For 7 point defects in crystals that contain molybdenum, the table gives the gap between filled and empty levels, outward shift of the neighbours and defect formation energy. These are calculated values, obtained with rev-vdW-DF2 in VASP 6.6.1.

```
crystal     crystal structure                                                                                    defect  gap between filled and empty levels (eV)  mean outward shift of neighbours (Å)  defect formation energy (eV)
W3MoSe7S                 P3m1                                          S-on-Se antisite (site 7 of 7), cell of 36 atoms                                      0.81                                 -0.04                          -0.6
WMoSe3S                  P3m1                                                        Mo-on-W antisite, cell of 24 atoms                                      0.78                                  0.00                          -0.4
MoS2                      R3m  Mo-on-S antisite (site 2 of 2), −1% biaxial strain in the (0001) plane, cell of 36 atoms                                      0.07                                  0.00                           3.2
Mo4Se5S3                 P3m1                                                 S vacancy (site 1 of 3), cell of 35 atoms                                      0.07                                  0.02                           3.4
Mo2Te2SeS                P3m1                                          S-on-Se antisite (site 1 of 2), cell of 36 atoms                                      0.06                                 -0.04                          -0.4
W2Mo2TeSe7                 Pm                                         Mo-on-Se antisite (site 2 of 7), cell of 24 atoms                                      0.04                                 -0.05                           4.8
W3MoSe4S4                Pmm2                                          Se-on-W antisite (site 3 of 3), cell of 24 atoms                                      0.00                                  0.14                           5.1
```

The defect formation energy ranges from -0.6 eV for the S-on-Se antisite in W3MoSe7S up to 5.1 eV for the Se-on-W antisite in W3MoSe4S4. Crystals with a larger gap between filled and empty levels mostly have a lower defect formation energy. The Mo-on-S antisite in MoS2 and the S-on-Se antisite in Mo2Te2SeS go against the tendency. Although the gap between filled and empty levels of the Mo-on-S antisite in MoS2 is larger (0.07 eV versus 0.06 eV), its defect formation energy is higher than that of the S-on-Se antisite in Mo2Te2SeS (3.2 eV versus -0.4 eV).